Here are 10 crystals that contain hafnium with their volume per atom, elastic constant C12 and Young's modulus, calculated with MACE-MPA-0 using MACE. The mean atomic mass in the table is not a calculated result. It follows directly from the formula.

```
crystal,volume per atom (Å³),mean atomic mass (u),C12 (GPa),Young's modulus (GPa)
BaHfSe2 (R3m),34.8,118.44,47.07,11
SmHfSi (I4/mmm),23.1,118.98,68.81,101
HfTiZnPd (P4/mmm),17.0,99.54,111.50,91
Hf3Al2MoN2 (P3m1),15.0,89.17,84.74,203
Hf3CN (R32),14.4,112.30,152.53,269
Ba2HfTiO6 (Fm-3m),14.0,59.70,102.12,242
HfNiBi2O6 (R3),13.6,75.11,113.74,128
HfAlNi6 (P4/mmm),12.1,69.70,127.04,232
ZrHf3CN3 (I4mm),11.9,85.09,156.17,423
ZrHf4N5 (R-3m),11.8,87.52,181.22,333
```

Where the volume per atom is larger, the elastic constant C12 tends to be lower. Hf3CN and HfNiBi2O6 go the other way. The volume per atom is 14.4 Å³ for Hf3CN and 13.6 Å³ for HfNiBi2O6, so larger for Hf3CN, but the elastic constant C12 of Hf3CN is higher, 152.53 GPa against 113.74 GPa. Averaged over the 4 crystals that contain nitrogen, the elastic constant C12 comes to 143.66 GPa. For the rest it is 95.05 GPa. Looking at elastic constant C12, ZrHf4N5 comes out highest at 181.22 GPa and BaHfSe2 lowest at 47.07 GPa.